In a series of VASP calculations with LAK, the density of states near the Fermi level and maximum atomic spin moment were determined for 18 crystals of three elements, and the table summarizes the outcome. All calculations start from crystal structures that had been relaxed beforehand with PBEsol.

| crystal | structure | DOS within 0.2 eV of the Fermi level (states/eV per atom) | max. spin moment of an atom (μB) |
|---|---|---|---|
| NaNiTe2 | C2/c | 0.3 | 0.597 |
| Ni5Pd2Pt | P4/mmm | 1.0 | 0.968 |
| Mg4VN4 | P-43m | 0.3 | 1.132 |
| RuWO5 | I4mm | 0.4 | 1.199 |
| SrRuO3 | cubic perovskite | 0.2 | 1.526 |
| Co2NiRu | P4/mmm | 0.8 | 2.026 |
| Al2Co2Cu | R3m | 0.5 | 2.032 |
| Co3Ni3Pt2 | Pm | 0.8 | 2.087 |
| CoNiRu2 | P2/m | 0.8 | 2.188 |
| FeCoB2 | Pmn2_1 | 0.6 | 2.225 |
| FeAgO2 | R-3m | 0.8 | 2.280 |
| La2CoO4 | I4/mmm | 0.1 | 2.361 |
| CrAgTe2 | R3m | 0.1 | 3.275 |
| MnCo2Ni | P4/mmm | 0.6 | 3.378 |
| VMnSb2 | P-3m1 | 0.5 | 3.525 |
| MnNi6Pt | P4/mmm | 0.9 | 3.636 |
| MnGaRh2 | Heusler | 0.5 | 3.822 |
| CaMnPb | P4/nmm | 0.6 | 4.120 |

At the upper end of the maximum atomic spin moment values stands CaMnPb with 4.120 μB, and at the lower end stands NaNiTe2 with 0.597 μB. The values of density of states near the Fermi level give no useful indication of the maximum atomic spin moment within this set of crystals. If only the 5 crystals that contain manganese are considered, the average maximum atomic spin moment is 3.696 μB, whereas the other crystals give an average of 1.838 μB.